Here we look at 9 crystals of two elements. Their minimum direct gaps were calculated with GLLB-SC in GPAW 26.7.0 and are given in the table. All structures used here had first been relaxed with PBEsol. The column with the mean atomic mass needs no calculation, since the formula fixes it.

| crystal | mean atomic mass (u) | minimum direct gap (eV) |
|---|---|---|
| ZrSe2 (P4_2/nmc) | 83 | 1.28 |
| CdS (NiAs type) | 72 | 1.76 |
| SnS2 (Fd-3m) | 61 | 2.41 |
| RbCl (CsCl type) | 60 | 9.52 |
| GaP (zinc blende) | 50 | 3.04 |
| LiBr (rock salt) | 43 | 8.52 |
| TiO2 (rutile) | 27 | 3.82 |
| BeS (zinc blende) | 21 | 7.48 |
| SiO2 (Cc) | 20 | 9.99 |

The largest minimum direct gap belongs to SiO2 (9.99 eV). The smallest minimum direct gap belongs to ZrSe2 (1.28 eV). On the whole, the minimum direct gap goes down as the mean atomic mass goes up: where the mean atomic mass is higher, the minimum direct gap tends to be smaller. RbCl and TiO2 go against this. Although RbCl has the higher mean atomic mass of the two, 60 u against 27 u, its minimum direct gap is larger, 9.52 eV against 3.82 eV. With mean atomic masses of 61 u and 60 u, SnS2 and RbCl are nearly alike in this respect, yet the minimum direct gap of SnS2 is 2.41 eV and that of RbCl is 9.52 eV.